On the effective electron mass and mean nearest-neighbour distance of crystals that contain scandium

In the table that follows, 8 crystals that contain scandium are listed together with their effective electron mass and mean nearest-neighbour distance, as calculated with WC in SIESTA.

| crystal | electron mass (mₑ) | mean nearest-neighbour distance (Å) |
|---|---|---|
| Sc3InN4 (Pm-3m) | 0.28 | 2.27 |
| ScAlGa2O6 (C2/m) | 0.34 | 1.87 |
| Sc4In3N7 (R3m) | 0.48 | 2.27 |
| ScInSi2O7 (C2) | 0.53 | 1.73 |
| ScCuNF (P3m1) | 0.54 | 1.95 |
| ScInN2 (R-3m) | 0.66 | 2.27 |
| LaScO3 (P3m1) | 1.02 | 2.18 |
| Sc2HfO5 (Cmc2_1) | 1.72 | 2.03 |

Of all entries, the effective electron mass of Sc2HfO5 is the largest, with 1.72 mₑ. The effective electron mass of Sc3InN4 is the smallest, with 0.28 mₑ. When the entries are compared, no systematic connection is found between the mean nearest-neighbour distance and the effective electron mass. The mean effective electron mass is 0.49 mₑ among the 4 crystals that contain indium and 0.91 mₑ among the remaining ones.